The table gives the band gap and electron affinity calculated for 9 films with (110) faces. The calculations were performed with CP2K 2026.2 at the PBE+D4 level. All calculations were performed on geometries previously relaxed with PBE.

```
crystal	crystal structure	film	band gap (eV)	electron affinity (eV)
NaC(110)	I4_1/acd	4.8 Å	3.8	1.0
AlAs(110)	zinc blende	4.1 Å	2.0	3.8
ZnO(110)	zinc blende	6.5 Å	1.4	4.7
AlN(110)	rock salt	12.9 Å	1.2	3.5
CuInS2(110)	I-42d	5.9 Å	0.9	4.2
InAs(110)	zinc blende	8.7 Å	0.8	4.1
InN(110)	zinc blende	7.1 Å	0.6	4.7
InCuSe2(110)	I-42d	8.3 Å	0.6	4.4
ZnHgO2(110)	Cmmm	6.1 Å	0.2	5.3
```

The electron affinity ranges from 1.0 eV for NaC(110) to 5.3 eV for ZnHgO2(110). In most cases, the electron affinity is smaller where the band gap is larger. Contrary to this tendency, ZnO(110) has a larger band gap than InAs(110) (1.4 eV against 0.8 eV), while its electron affinity is larger (4.7 eV against 4.1 eV).